## Table of minimum direct gaps, crystals of space group Imm2

The table gives minimum direct gaps of 8 crystals of space group Imm2. These are calculated values, obtained with HSE06@PBE in GPAW 26.7.0. Structures were not relaxed in these runs. They had been relaxed earlier with LDA. Mean atomic mass comes from the chemical formula, not from the calculations.

| crystal | mean atomic mass (u) | minimum direct gap (eV) |
|---|---|---|
| MgZn2S3 | 42 | 3.842 |
| MgZn2O3 | 34 | 3.377 |
| P3N5 | 20 | 4.777 |
| Si3Ge3N8 | 30 | 3.519 |
| Hg4PbSe5 | 140 | 1.258 |
| AlIn2AsP2 | 66 | 1.938 |
| MgZn2Te3 | 90 | 2.613 |
| MgZn2Se3 | 65 | 2.855 |

In most cases, a larger minimum direct gap goes with a lower mean atomic mass. The trend fails for MgZn2S3 and MgZn2O3. Of the two, MgZn2S3 has the larger minimum direct gap, at 3.842 eV against 3.377 eV. Yet its mean atomic mass of 42 u is higher than the 34 u of MgZn2O3.